We calculated band gaps for 10 crystals that contain tungsten with HSE06 in the unnamed code, and the results are collected in the table below. Structural relaxation was done separately and earlier, with PBEsol. Keep in mind that the mean atomic mass is taken from the formula rather than calculated.

```
crystal,mean atomic mass (u),band gap (eV)
WSi2 (P6_222),80.00,0.438
WSnO5 (I4mm),54.65,3.766
W3MoO12 (P4),52.47,1.842
W2Mo3N5 (P-6m2),72.56,0.000
Hf2WMoO10 (Cm),56.91,1.707
CrFe10W (Cm),66.19,0.000
TiW3N4 (P-6m2),81.93,0.000
WO3 (P6/mmm),57.96,1.705
CsWSbO6 (Imma),59.39,4.268
TiW3O8 (P2/m),60.61,0.000
```

Crystals that contain oxygen (6 of them) average 2.215 eV in band gap, compared with 0.110 eV for the remainder. Sorting by band gap mostly sorts by mean atomic mass in reverse: crystals with a larger band gap generally show a lower mean atomic mass. WSi2 and TiW3O8 are a case where it does not hold. WSi2 has 0.438 eV for band gap and TiW3O8 has 0.000 eV, yet the mean atomic mass of WSi2 is higher, at 80.00 u against 60.61 u. Likewise, CsWSbO6 has a larger band gap than W3MoO12 (4.268 eV against 1.842 eV), but a mean atomic mass that is higher (59.39 u against 52.47 u).